### Crystals with the fcc structure compared by lattice parameter a, Young's modulus and elastic constant C44

The rows hold 14 crystals with the fcc structure. Their lattice parameter a, Young's modulus and elastic constant C44 are calculated values, obtained with MACE-MPA-0 in MACE.

| crystal | a (Å) | Young's modulus (GPa) | C44 (GPa) |
|---|---|---|---|
| Pm | 5.17 | 53 | 29.7 |
| Sn | 4.79 | 21 | 15.8 |
| Cu | 3.64 | 123 | 78.6 |
| Li | 4.31 | 11 | 11.6 |
| Ag | 4.16 | 71 | 41.0 |
| Sc | 4.62 | 67 | 43.2 |
| Al | 4.04 | 74 | 29.4 |
| Y | 5.06 | 56 | 33.4 |
| Sr | 6.03 | 20 | 10.2 |
| Ca | 5.54 | 17 | 16.5 |
| Pt | 3.98 | 138 | 65.5 |
| Pd | 3.96 | 125 | 74.5 |
| Ir | 3.86 | 584 | 253.2 |
| Zr | 4.54 | 55 | 41.6 |

- At the top for elastic constant C44 stands Ir, with 253.2 GPa. At the bottom stands Sr, with 10.2 GPa.
- Young's modulus and elastic constant C44 go together, as a rule. A higher Young's modulus mostly comes with a higher elastic constant C44.
- Exceptions exist. Take Al: its Young's modulus, 74 GPa, is higher than that of Zr, 55 GPa. Yet its elastic constant C44, 29.4 GPa, is lower than that of Zr, 41.6 GPa.